Calculated minimum direct gap, electron affinity and ionisation energy of films that contain phosphorus

Below are the minimum direct gap, electron affinity and ionisation energy of 8 films that contain phosphorus. They were calculated, not measured. The method was PW91, and the program was SIESTA 5.4.2. Structures were not relaxed in this step. They had been relaxed beforehand with PBE.

| crystal | crystal structure | film | minimum direct gap (eV) | electron affinity (eV) | ionisation energy (eV) |
|---|---|---|---|---|---|
| GaP(110) | – | 12 Å, P at the surface | 1.8 | 4.0 | 5.182 |
| SrCd2P2(0001) | P-3m1 | 22.0 Å | 0.8 | 3.4 | 4.190 |
| ZnP2O6(001) | C2/c | 7.1 Å | 2.1 | 4.6 | 6.626 |
| AlGa2SbP2(11-20) | P3m1 | 4.1 Å | 1.9 | 3.5 | 5.330 |
| AlP(110) | zinc blende | 11.7 Å | 1.7 | 4.3 | 5.612 |
| BaCuP(11-20) | P6_3/mmc | 4.2 Å | 1.1 | 1.4 | 2.439 |
| GaInP2(11-20) | R3m | 6.1 Å | 0.8 | 4.6 | 5.214 |
| Al2PN(11-20) | P3m1 | 15.7 Å | 0.5 | 4.3 | 4.795 |

Where the ionisation energy is higher, the electron affinity is mostly larger too. An exception appears with AlGa2SbP2(11-20) and Al2PN(11-20). With 5.330 eV, AlGa2SbP2(11-20) has the higher ionisation energy, while Al2PN(11-20) has 4.795 eV. The electron affinity of AlGa2SbP2(11-20), 3.5 eV, is smaller than the 4.3 eV of Al2PN(11-20).